## The density, transverse speed of sound and longitudinal speed of sound of crystals that contain oxygen

What follows is a table of 14 crystals that contain oxygen. For each, the density, transverse speed of sound and longitudinal speed of sound come from calculations with MACE-MPA-0, carried out in MACE.

```json
[
  {"crystal": "Lu2Hf2O7 (Fd-3m)", "density (g/cm³)": 9.7, "transverse speed of sound (km/s)": 3.279, "longitudinal speed of sound (km/s)": 5.8},
  {"crystal": "SrCaAu4O8 (I-4)", "density (g/cm³)": 8.8, "transverse speed of sound (km/s)": 2.121, "longitudinal speed of sound (km/s)": 4.0},
  {"crystal": "ZrTeO (P2_13)", "density (g/cm³)": 7.3, "transverse speed of sound (km/s)": 2.148, "longitudinal speed of sound (km/s)": 4.9},
  {"crystal": "CaGe2PbO6 (Fm-3m)", "density (g/cm³)": 7.0, "transverse speed of sound (km/s)": 3.759, "longitudinal speed of sound (km/s)": 6.6},
  {"crystal": "Ba2LaTaO6 (C2/m)", "density (g/cm³)": 6.9, "transverse speed of sound (km/s)": 2.562, "longitudinal speed of sound (km/s)": 5.2},
  {"crystal": "Ba2Hf2S3O3 (Fmmm)", "density (g/cm³)": 6.5, "transverse speed of sound (km/s)": 2.901, "longitudinal speed of sound (km/s)": 5.0},
  {"crystal": "InCuSnO4 (Imma)", "density (g/cm³)": 6.4, "transverse speed of sound (km/s)": 2.047, "longitudinal speed of sound (km/s)": 4.8},
  {"crystal": "LuInSi2O7 (C2)", "density (g/cm³)": 5.5, "transverse speed of sound (km/s)": 3.446, "longitudinal speed of sound (km/s)": 6.5},
  {"crystal": "Mg3ZnCd4O8 (P1)", "density (g/cm³)": 5.1, "transverse speed of sound (km/s)": 2.413, "longitudinal speed of sound (km/s)": 5.2},
  {"crystal": "Ti2N2O (Cc)", "density (g/cm³)": 4.4, "transverse speed of sound (km/s)": 4.566, "longitudinal speed of sound (km/s)": 8.6},
  {"crystal": "MgCdSe2O8 (C2/m)", "density (g/cm³)": 4.2, "transverse speed of sound (km/s)": 2.661, "longitudinal speed of sound (km/s)": 4.7},
  {"crystal": "SiGe3N4O2 (P1)", "density (g/cm³)": 4.0, "transverse speed of sound (km/s)": 3.912, "longitudinal speed of sound (km/s)": 6.6},
  {"crystal": "ZrSi2O6 (C2/c)", "density (g/cm³)": 3.4, "transverse speed of sound (km/s)": 3.894, "longitudinal speed of sound (km/s)": 6.8},
  {"crystal": "Al2CO (P-4m2)", "density (g/cm³)": 3.0, "transverse speed of sound (km/s)": 5.545, "longitudinal speed of sound (km/s)": 9.9}
]
```

There is a general tendency in the table for a higher transverse speed of sound to go along with a higher longitudinal speed of sound. One exception is MgCdSe2O8. Its transverse speed of sound of 2.661 km/s is higher than the 2.148 km/s of ZrTeO, but its longitudinal speed of sound, at 4.7 km/s, is lower than that of ZrTeO, at 4.9 km/s. The highest longitudinal speed of sound belongs to Al2CO (9.9 km/s), while SrCaAu4O8 has the lowest (4.0 km/s).